Below are 10 crystals that contain caesium. Their band gap and net spin moment per atom come from calculations with PBE in CP2K. The structures used here come from an earlier relaxation with PBEsol.

```
crystal       structure  band gap (eV)  net moment per atom (μB)
CsMnCl3            R-3m            1.5                       1.0
CsCrI3         P6_3/mmc            0.0                       0.8
CsCrCl3        P6_3/mmc            0.0                       0.8
CsVBr3         P6_3/mmc            0.6                       0.6
Cs2NiO2          I4/mmm            1.3                       0.4
Cs2ReCl6          Fm-3m            1.1                       0.3
CsTiBr3        P6_3/mmc            0.0                       0.3
Cs4MnAs2Cl12       R-3m            1.8                       0.3
Cs2OsBr3Cl3        Fmm2            0.0                       0.2
Cs4LiNiBr8       P4/mmm            0.0                       0.0
```

The band gap does not tell us much about the net spin moment per atom in this table. There is no clear pattern. The 4 crystals that contain bromine have a mean band gap of 0.1 eV. For the rest, the mean is 1.0 eV.